Listed here are 9 crystals that contain lithium with their band gap and elastic constant C13. All values were calculated with r2SCAN in the unnamed code. Calculations of this kind do not show whether all of these crystals can be made. Some of them exist only on paper.

| crystal | structure | band gap (eV) | C13 (GPa) |
|---|---|---|---|
| Li2NbSbO6 | R-3 | 3.427 | 110 |
| LiNbO3 | R3c | 4.006 | 69 |
| Li2CdSiS4 | I-4 | 3.741 | 38 |
| Li2CdSiSe4 | I-4 | 2.936 | 32 |
| LiGaTe2 | I-42d | 2.083 | 26 |
| Li2CdSiTe4 | I-4 | 2.049 | 24 |
| Li5TiAs2N | P4/mmm | 0.000 | 22 |
| LiMgSb | P4/nmm | 0.000 | 21 |
| Li5Zr2 | R-3m | 0.000 | 12 |

- The elastic constant C13 ranges from 12 GPa for Li5Zr2 to 110 GPa for Li2NbSbO6.
- Crystals with a larger band gap mostly have a higher elastic constant C13 as well.
- One case against the tendency: LiNbO3, with a larger band gap than Li2NbSbO6 (4.006 eV against 3.427 eV), has an elastic constant C13 of 69 GPa, which is lower than the 110 GPa of Li2NbSbO6.
- For Li2CdSiS4 38 GPa, Li2CdSiSe4 32 GPa, Li2CdSiTe4 24 GPa, which differ only in one element taken down a group, the elastic constant C13 drops at each step.